## Gap between filled and empty levels and maximum atomic spin moment: results for point defects in crystals that contain selenium

Calculations with HISS in the unnamed plane-wave code gave gap between filled and empty levels and maximum atomic spin moment for 8 point defects in crystals that contain selenium, as tabulated below.

```
crystal	crystal structure	defect	gap between filled and empty levels (eV)	max. spin moment of an atom (μB)
Bi2SeO2	I4/mmm	Si-doped, cell of 25 atoms	0.67	0.991
Cu3PSe4	I-42m	Mo-doped, cell of 40 atoms	1.06	0.908
Cu2ZnSnSe4	I-42m	Nb-doped, cell of 40 atoms	1.46	0.759
GaCuSe2	I-42d	W-doped, cell of 32 atoms	1.22	0.685
CdHg2Se2S	Cmc2_1	As-doped, cell of 36 atoms	0.57	0.387
Sc2Se3	R-3	Hf-doped, cell of 40 atoms	0.83	0.326
MgPSe3	–	Bi-doped, sheet, cell of 40 atoms	1.50	0.283
MgSe	R3m	I-doped, cell of 24 atoms	0.64	0.052
```

In this table, maximum atomic spin moment and gap between filled and empty levels show no clear relation. Bi-doped MgPSe3 has the largest gap between filled and empty levels, 1.50 eV, and As-doped CdHg2Se2S the smallest, 0.57 eV. The 3 crystals that contain copper have a mean gap between filled and empty levels of 1.25 eV. The others average 0.84 eV.